## Hafnium vacancies: maximum shift of a host atom, outward shift of the neighbours and density of states near the Fermi level

For 11 hafnium vacancies, the maximum shift of a host atom, outward shift of the neighbours and density of states near the Fermi level were computed at the r2SCAN level with VASP. The results are collected in the table.

| crystal | crystal structure | defect | max. shift of a host atom (Å) | mean outward shift of neighbours (Å) | DOS within 0.4 eV of the Fermi level (states/eV per atom) |
|---|---|---|---|---|---|
| Hf4C3N | Pm-3m | Hf vacancy (next to 4 C and 2 N), cell of 31 atoms | 0.1 | 0.11 | 0.164 |
| Hf3TiC2N2 | R3m | Hf vacancy (site 1 of 3), cell of 31 atoms | 0.1 | 0.10 | 0.166 |
| Hf3CN2 | P-3m1 | Hf vacancy (next to 6 N), cell of 23 atoms | 0.1 | 0.12 | 0.155 |
| HfMo2 | cubic Laves | Hf vacancy, cell of 23 atoms | 0.0 | 0.00 | 0.758 |
| ZrHfCN | R3m | Hf vacancy, cell of 27 atoms | 0.2 | 0.14 | 0.164 |
| Hf2Ta3C5 | R-3m | Hf vacancy, cell of 29 atoms | 0.1 | 0.10 | 0.253 |
| HfTiSi4 | F222 | Hf vacancy, cell of 35 atoms | 0.2 | -0.09 | 0.380 |
| ZrHf4NbN6 | P3m1 | Hf vacancy (site 4 of 4), cell of 35 atoms | 0.2 | 0.12 | 0.239 |
| HfTiC2 | R-3m | Hf vacancy, cell of 27 atoms | 0.1 | 0.08 | 0.268 |
| Hf2GaSb3 | P-4m2 | Hf vacancy, cell of 23 atoms | 0.5 | -0.09 | 0.400 |
| Hf3TiC4 | Pmmm | Hf vacancy (site 2 of 2), cell of 31 atoms | 0.1 | 0.08 | 0.230 |

The density of states near the Fermi level is mostly lower where the outward shift of the neighbours is larger. An exception is formed by the Hf vacancy in Hf2Ta3C5 and the Hf vacancy in Hf3TiC4: the outward shift of the neighbours of the Hf vacancy in Hf2Ta3C5 (0.10 Å) is larger than that of the Hf vacancy in Hf3TiC4 (0.08 Å), yet its density of states near the Fermi level (0.253 states/eV per atom) is higher than that of the Hf vacancy in Hf3TiC4 (0.230 states/eV per atom). The highest density of states near the Fermi level in the table is found for the Hf vacancy in HfMo2 (0.758 states/eV per atom), the lowest for the Hf vacancy in Hf3CN2 (0.155 states/eV per atom). When the 7 crystals that contain carbon are taken separately, their mean density of states near the Fermi level is 0.200 states/eV per atom, against 0.444 states/eV per atom for all others.